# Computed minimum direct gap and ionisation energy of single layers

Below are minimum direct gap and ionisation energy of 14 single layers. They come from HSE06 calculations run in VASP 6.6.1. All structures come from an earlier relaxation with PBE.

```
crystal    minimum direct gap (eV)  ionisation energy (eV)
Ta2NiS5                        0.3                   5.720
Y2Se2O                         0.9                   5.130
Ge2Sb2S5                       1.0                   5.790
CuAuCl2O4                      1.8                   7.811
Hf3SeS5                        2.0                   6.705
ZrHf3S8                        2.1                   7.007
Hf2SnSeS5                      2.1                   6.882
GaInS2                         2.8                   6.872
InBr                           3.1                   5.472
GaN                            3.7                   6.089
CdHgCl4                        4.0                   8.654
BiCl3                          4.3                   8.501
ZnCdF4                         6.2                  10.532
HfO2                           6.7                   9.010
```

For the minimum direct gap, Ta2NiS5 marks the low end of the table and HfO2 the high end. On the whole, the minimum direct gap follows the ionisation energy upward. The tendency does not hold for CuAuCl2O4 and InBr. CuAuCl2O4 has a higher ionisation energy (7.811 eV vs. 5.472 eV). Its minimum direct gap is nonetheless smaller (1.8 eV vs. 3.1 eV).